## Table of density of states near the Fermi level and defect formation energy for point defects in crystals that contain silicon

The table lists the density of states near the Fermi level and defect formation energy of 9 point defects in crystals that contain silicon, calculated with PBE in Quantum ESPRESSO.

| crystal | crystal structure | defect | DOS within 0.4 eV of the Fermi level (states/eV per atom) | defect formation energy (eV) |
|---|---|---|---|---|
| ZnCo3Si5 | P3m1 | Si-on-Zn antisite, cell of 36 atoms | 0.472 | -1.0 |
| MoSiC2 | P6_3mc | C vacancy (next to 3 Mo and 1 Si), cell of 31 atoms | 0.474 | 0.0 |
| WSiC2 | P6_3mc | C vacancy (4-fold site), cell of 31 atoms | 0.409 | 0.4 |
| CoSi2 | fluorite | Co vacancy, cell of 23 atoms | 0.354 | 1.1 |
| CrSi2 | I4/mmm | Cr-on-Si antisite, cell of 27 atoms | 0.326 | 1.6 |
| TiSi2 | Fddd | Ti vacancy, +2.4% biaxial strain in the (001) plane, cell of 35 atoms | 0.432 | 2.3 |
| WSi2 | I4/mmm | N interstitial, cell of 28 atoms | 0.162 | 2.9 |
| PtIrSi2 | P2_1/m | C interstitial, cell of 33 atoms | 0.196 | 3.6 |
| WSiGe2O8 | Immm | O vacancy (next to 2 Ge and 1 W), cell of 23 atoms | 0.247 | 4.0 |

The density of states near the Fermi level and the defect formation energy tend to move in opposite directions: a higher density of states near the Fermi level usually goes with a lower defect formation energy. The Ti vacancy in TiSi2 departs from this pattern relative to the Co vacancy in CoSi2. Its density of states near the Fermi level is higher, 0.432 states/eV per atom against 0.354 states/eV per atom, while its defect formation energy is higher, 2.3 eV against 1.1 eV. The highest defect formation energy in the table belongs to the O vacancy in WSiGe2O8, at 4.0 eV, and the lowest to the Si-on-Zn antisite in ZnCo3Si5, at -1.0 eV.

The defects are in the neutral charge state, and their energies are given for exchange of atoms with the pure elements.